### Results for tin-doped crystals: gap between filled and empty levels and maximum atomic spin moment

The table lists the gap between filled and empty levels and maximum atomic spin moment of 15 tin-doped crystals, calculated with PBEsol in the unnamed plane-wave code.

```
crystal    crystal structure                      defect  gap between filled and empty levels (eV)  max. spin moment of an atom (μB)
AuPO4                   C2/c  Sn-doped, cell of 36 atoms                                     0.445                             0.448
Sc2AlGaO6                 R3  Sn-doped, cell of 40 atoms                                     0.162                             0.146
LaTaO4                Cmc2_1  Sn-doped, cell of 24 atoms                                     0.147                             0.478
MgGeP2                 I-42d  Sn-doped, cell of 32 atoms                                     0.136                             0.208
YAlO3                    R32  Sn-doped, cell of 40 atoms                                     0.097                             0.149
InBiC3N6                 R3c  Sn-doped, cell of 44 atoms                                     0.082                             0.158
Y2O3                    C2/m  Sn-doped, cell of 30 atoms                                     0.040                             0.168
YTaO4                   P2/c  Sn-doped, cell of 24 atoms                                     0.015                             0.219
LiNbO3                   R-3  Sn-doped, cell of 40 atoms                                     0.000                             0.185
ScNbO4                  P2/c  Sn-doped, cell of 48 atoms                                     0.000                             0.128
YAlGaInO6                 R3  Sn-doped, cell of 40 atoms                                     0.000                             0.144
CuPN2                  I-42d  Sn-doped, cell of 40 atoms                                     0.000                             0.087
SrCaSb                I4/mmm  Sn-doped, cell of 30 atoms                                     0.000                             0.030
LiAlO2              P4_12_12  Sn-doped, cell of 32 atoms                                     0.000                             0.116
LaAsO4                I4_1/a  Sn-doped, cell of 24 atoms                                     0.000                             0.111
```

As a tendency, a larger gap between filled and empty levels goes with a larger maximum atomic spin moment. A few crystals may depart from it. The trend does not hold for Sn-doped Sc2AlGaO6 and Sn-doped YTaO4. Although Sn-doped Sc2AlGaO6 has the larger gap between filled and empty levels, 0.162 eV compared with 0.015 eV, its maximum atomic spin moment of 0.146 μB is smaller than that of Sn-doped YTaO4, 0.219 μB. No crystal in the table has a maximum atomic spin moment above that of Sn-doped LaTaO4, which is 0.478 μB, and none has one below that of Sn-doped SrCaSb, which is 0.030 μB.